Calculated mean nearest-neighbour distance and formation energy of crystals that contain arsenic

The following values of mean nearest-neighbour distance and formation energy for 7 crystals that contain arsenic are calculated, not measured. The calculations used PET-OMat-S as implemented in UPET 0.3.1. The mean atomic mass column is derived from the formula, not from the calculations.

```
crystal          mean nearest-neighbour distance (Å)  mean atomic mass (u)  formation energy (eV/atom)
Ga3AsP2 (I-4m2)                                2.409                    58                     -0.3841
MnCrAsP (P3m1)                                 2.400                    53                     -0.3190
Ru4AsP (P4mm)                                  2.313                    85                     -0.1096
ZnCdAs4 (F222)                                 2.533                    80                     -0.0633
MnAgAs (P4/nmm)                                2.590                    79                      0.0987
InBiSbAs (R3m)                                 2.987                   130                      0.1007
WAs (wurtzite)                                 2.539                   129                      0.4061
```

Where the formation energy is higher, the mean nearest-neighbour distance is usually larger too, although the relation is not strict. The tendency does not hold for Ru4AsP and Ga3AsP2. Although Ru4AsP has a higher formation energy (-0.1096 eV/atom, against -0.3841 eV/atom for Ga3AsP2), its mean nearest-neighbour distance of 2.313 Å is smaller than the 2.409 Å of Ga3AsP2. InBiSbAs has the largest mean nearest-neighbour distance in the table, at 2.987 Å, while Ru4AsP has the smallest, at 2.313 Å.